Debye temperature, elastic constant C12 and effective hole mass of crystals that contain titanium

Each row gives one of 9 crystals that contain titanium. The columns hold the Debye temperature, elastic constant C12 and effective hole mass, as calculated with LDA in CP2K 2026.2.

```json
[
  {"crystal": "Mg2TiSiO6", "structure": "R3", "elastic Debye temperature (K)": 822.21, "C12 (GPa)": 161.2, "hole mass (mₑ)": 1.67},
  {"crystal": "ZrTiCo2P2", "structure": "P-4m2", "elastic Debye temperature (K)": 558.14, "C12 (GPa)": 132.9, "hole mass (mₑ)": 1.09},
  {"crystal": "ZrTiCo2Bi2", "structure": "P-4m2", "elastic Debye temperature (K)": 310.18, "C12 (GPa)": 122.9, "hole mass (mₑ)": 1.21},
  {"crystal": "ZrTiCo2Sb2", "structure": "P-4m2", "elastic Debye temperature (K)": 413.04, "C12 (GPa)": 122.9, "hole mass (mₑ)": 1.20},
  {"crystal": "TiNiSi", "structure": "half-Heusler", "elastic Debye temperature (K)": 610.30, "C12 (GPa)": 122.3, "hole mass (mₑ)": 1.17},
  {"crystal": "ZrTiCo2As2", "structure": "P-4m2", "elastic Debye temperature (K)": 481.98, "C12 (GPa)": 121.2, "hole mass (mₑ)": 1.11},
  {"crystal": "TiNiGe", "structure": "half-Heusler", "elastic Debye temperature (K)": 507.05, "C12 (GPa)": 119.2, "hole mass (mₑ)": 0.89},
  {"crystal": "PbTiO3", "structure": "P4mm", "elastic Debye temperature (K)": 383.54, "C12 (GPa)": 114.8, "hole mass (mₑ)": 0.43},
  {"crystal": "TiCoBi", "structure": "half-Heusler", "elastic Debye temperature (K)": 312.03, "C12 (GPa)": 90.4, "hole mass (mₑ)": 0.70}
]
```

Where the elastic constant C12 is higher, the effective hole mass is mostly larger too. ZrTiCo2P2 and TiNiSi do not fit the tendency. The elastic constant C12 is 132.9 GPa for ZrTiCo2P2 and 122.3 GPa for TiNiSi. The effective hole mass is 1.09 mₑ for ZrTiCo2P2 and 1.17 mₑ for TiNiSi, so the effective hole mass of ZrTiCo2P2 is smaller.